The table lists mean nearest-neighbour distance and maximum zone-centre phonon frequency without LO shift for 19 crystals that contain tantalum, calculated with PBEsol in VASP 6.6.1.

```
crystal	mean nearest-neighbour distance (Å)	max. phonon at Γ, no LO shift (cm⁻¹)
Ta2Nb (P-3m1)	2.822	171.3
TaCuO3 (Cmcm)	1.898	834.2
TaNbSi4 (P4/mmm)	2.667	340.0
TaGe2 (I4/mmm)	2.750	227.3
TaNbAg2O6 (Fm-3m)	2.138	944.1
HfTi2TaN4 (Pmm2)	2.148	698.4
TaAg (P4/nmm)	2.776	167.0
TaNbP2 (P4/mmm)	2.507	358.5
Ta4SiC3 (P6_3/mmc)	2.252	674.6
HfTaNbC3 (I4mm)	2.227	648.2
Ta4NbP5 (P-6m2)	2.520	409.2
Ta2MoO8 (Cmm2)	1.885	954.5
TaNbW2Si8 (Cmm2)	2.630	407.3
TaVSi (P3m1)	2.504	412.0
ZrTaN2 (C2/m)	2.207	655.0
LuTaO4 (C2/c)	1.960	809.5
YTaO4 (I4_1/amd)	1.919	919.7
NaTa2AgO6 (Amm2)	2.134	883.1
TaNbAg2O6 (Amm2)	1.964	842.1
```

The highest maximum zone-centre phonon frequency without LO shift belongs to Ta2MoO8 (954.5 cm⁻¹), the lowest maximum zone-centre phonon frequency without LO shift to TaAg (167.0 cm⁻¹). On the whole, mean nearest-neighbour distance runs against maximum zone-centre phonon frequency without LO shift: the higher the maximum zone-centre phonon frequency without LO shift, the smaller the mean nearest-neighbour distance, with exceptions. One exception: the maximum zone-centre phonon frequency without LO shift of TaNbAg2O6 (Fm-3m) is higher than that of TaCuO3, 944.1 cm⁻¹ against 834.2 cm⁻¹, yet its mean nearest-neighbour distance, 2.138 Å, is larger than 1.898 Å. Mean maximum zone-centre phonon frequency without LO shift: 883.9 cm⁻¹ for the 7 crystals that contain oxygen, 430.7 cm⁻¹ for the others.